## Crystals of space group P6_3/mmc: calculated Debye temperature, shear modulus and density

The table below lists the Debye temperature, shear modulus and density of 13 crystals of space group P6_3/mmc, calculated with PBEsol in VASP.

```
crystal   elastic Debye temperature (K)  shear modulus (GPa)  density (g/cm³)
Cs2Pt                               100                 7.03              7.2
K3Mo2IO7                            190                 8.38              3.6
NaAuTe                              153                13.60              7.4
SrInSn                              210                22.95              5.9
BaLiP                               318                31.06              3.9
GaBiO3                              336                45.72              8.1
Cu                                  369                57.19              9.3
Zr2RuN                              435                85.67              8.4
KTaO2                               497               102.46              8.4
Nb2Al3Pt                            482               109.16              8.3
Ti3InN2                             617               120.04              6.4
Ti3GaN2                             694               130.89              5.8
Ti3AlN2                             775               134.47              4.7
```

Sorting the table by shear modulus shows the Debye temperature generally increasing as well, with some exceptions. For NaAuTe and K3Mo2IO7 the pattern is reversed: NaAuTe has the higher shear modulus (13.60 GPa vs 8.38 GPa) but the lower Debye temperature (153 K vs 190 K).